### Results for crystals that contain indium: minimum direct gaps

My calculations with LDA in Elk 10.4.9 gave the minimum direct gaps of the 9 crystals that contain indium shown in the table. The atomic positions and cell shapes come from a relaxation that I had done before with PBEsol. I added the mean atomic mass for comparison. It is taken from the formula and is not an output of the calculations.

| crystal | structure | mean atomic mass (u) | minimum direct gap (eV) |
|---|---|---|---|
| InF3 | ReO3 type | 43.0 | 4.11 |
| CsInBrCl | P4mm | 90.8 | 2.70 |
| ScInN2 | C2/m | 46.9 | 1.39 |
| YInN2 | Pm | 57.9 | 1.09 |
| InAgO2 | P6_3/mmc | 63.7 | 0.99 |
| YInN2 | P-3m1 | 57.9 | 0.95 |
| Sc3InN4 | Cmmm | 38.2 | 0.67 |
| GaInN2 | P3m1 | 53.1 | 0.35 |
| InAlSb2 | P-4m2 | 96.3 | 0.33 |

I found the largest minimum direct gap for InF3, at 4.11 eV, while the smallest belongs to InAlSb2, at 0.33 eV. The mean atomic mass and the minimum direct gap do not seem to be related in any clear way here. I split the table into the 5 crystals that contain nitrogen and the rest. The first group has a mean minimum direct gap of 0.89 eV, the second one of 2.03 eV.